Formation energy and volume per atom for a set of crystals that contain aluminium

The table below lists the formation energy and volume per atom of 12 crystals that contain aluminium, calculated with PBE in SIESTA.

```
crystal      structure  formation energy (eV/atom)  volume per atom (Å³)
AlGaSbP           Pmm2                     −0.2790                25.555
AlGa5P6             Cm                     −0.4449                21.294
AlGa3O6             Cm                     −2.0899                10.784
AlGaIn2As3P         Pm                     −0.3392                26.130
Al2CuRu           P4mm                     −0.5137                13.511
Al5Ni2Cu2Ir         Cm                     −0.4879                14.103
LaTa2AlO8           P2                     −2.9975                12.442
AlPd         CsCl type                     −0.8423                14.522
Ba2NbAlO6        Fm-3m                     −3.0258                13.065
AlMo2N3            R32                     −0.6847                 9.763
LiAl2Pd        Heusler                     −0.6141                14.397
Al6Cu5Rh          Pmmm                     −0.3458                13.465
```

- In most cases, the crystal with the higher formation energy also has the larger volume per atom.
- Compare Al6Cu5Rh and AlPd: Al6Cu5Rh has a higher formation energy, −0.3458 eV/atom against −0.8423 eV/atom, and still its volume per atom of 13.465 Å³ is smaller than the 14.522 Å³ of AlPd.
- AlGaIn2As3P and Al6Cu5Rh have nearly the same formation energy (−0.3392 eV/atom and −0.3458 eV/atom), but clearly different volume per atom: 26.130 Å³ against 13.465 Å³.

Calculations of this kind do not show whether all of these crystals can be made, and some of them exist only on paper.